**A table of density, basal-plane Drude plasma energy, volume per atom and c-axis product of resistivity and mean free path for crystals of two elements**

The table below lists the density, basal-plane Drude plasma energy, volume per atom and c-axis product of resistivity and mean free path of 7 crystals of two elements, all calculated with AM05 in VASP.

```
crystal  structure  density (g/cm³)  basal-plane Drude plasma energy (eV)  volume per atom (Å³)  c-axis product of resistivity and mean free path (×10⁻¹⁶ Ω m²)
AlRe2       I4/mmm             15.8                                 5.112                  14.0                                                          13.796
AuPd        P4/mmm             16.1                                 6.791                  15.6                                                          11.907
TaMo2    CdI2 type             13.0                                 7.551                  15.9                                                           6.919
NbRh        P4/mmm             10.7                                 7.682                  15.2                                                           5.506
NiRu        P4/mmm             11.2                                 7.764                  11.8                                                           4.441
CuAu        P4/mmm             15.3                                 7.854                  14.2                                                           8.655
AgAu        P4/mmm             15.1                                 8.411                  16.7                                                           9.788
```

The c-axis product of resistivity and mean free path ranges from 4.441 ×10⁻¹⁶ Ω m² for NiRu up to 13.796 ×10⁻¹⁶ Ω m² for AlRe2. In most cases, a crystal whose c-axis product of resistivity and mean free path is larger also has a higher density. Compare AlRe2 with AuPd. Although AlRe2 has the larger c-axis product of resistivity and mean free path of the two (13.796 ×10⁻¹⁶ Ω m² and 11.907 ×10⁻¹⁶ Ω m²), its density of 15.8 g/cm³ is lower than the 16.1 g/cm³ of AuPd.